The table holds the distance to the site's neighbours, change in volume per atom and maximum gap near the Fermi level of 10 point defects in crystals that contain antimony. All values are my own calculations with LDA, run in CP2K.

| crystal | crystal structure | defect | mean distance to neighbours (Å) | change in volume (%) | max. gap near the Fermi level (eV) |
|---|---|---|---|---|---|
| GeSb2Te3S | R3m | I-doped, cell of 28 atoms | 3.0871 | 3.36 | 0.23 |
| ScGe2SbTe5 | P3m1 | 5% Cl | 2.9670 | -0.50 | 0.24 |
| Al3GaIn2Sb6 | Cm | 16.7% Te | 2.8226 | 2.03 | 0.32 |
| Ge2Sb2Te5 | P-3m1 | 20% Br | 3.0445 | -0.33 | 0.46 |
| Al7Sb6As | R3m | 3.57% Zn | 2.5837 | -0.24 | 0.48 |
| Al4Ga4SbAs7 | Pm | Zn-doped, cell of 32 atoms | 2.4180 | -0.41 | 0.49 |
| AlGa4Sb5 | Cm | Si-doped, cell of 30 atoms | 2.4066 | -1.89 | 0.50 |
| BSb | zinc blende | Zn-doped, cell of 54 atoms | 2.4258 | 1.73 | 0.56 |
| Al5InSb6 | Pm | 8.33% Sn | 2.6429 | 0.01 | 0.86 |
| Al2SbAs | R3m | Se-doped, cell of 28 atoms | 2.5323 | -1.71 | 0.93 |

I-doped GeSb2Te3S has the largest distance to the site's neighbours in the table, 3.0871 Å, and Si-doped AlGa4Sb5 the smallest, 2.4066 Å. Where the maximum gap near the Fermi level is larger, the distance to the site's neighbours tends to be smaller, with some exceptions. Compare Al5InSb6 with 8.33% Sn with Zn-doped Al4Ga4SbAs7: the first has the larger maximum gap near the Fermi level (0.86 eV against 0.49 eV) and still the larger distance to the site's neighbours (2.6429 Å against 2.4180 Å). The 3 crystals that contain tellurium have a mean distance to the site's neighbours of 3.0329 Å, the others one of 2.5474 Å.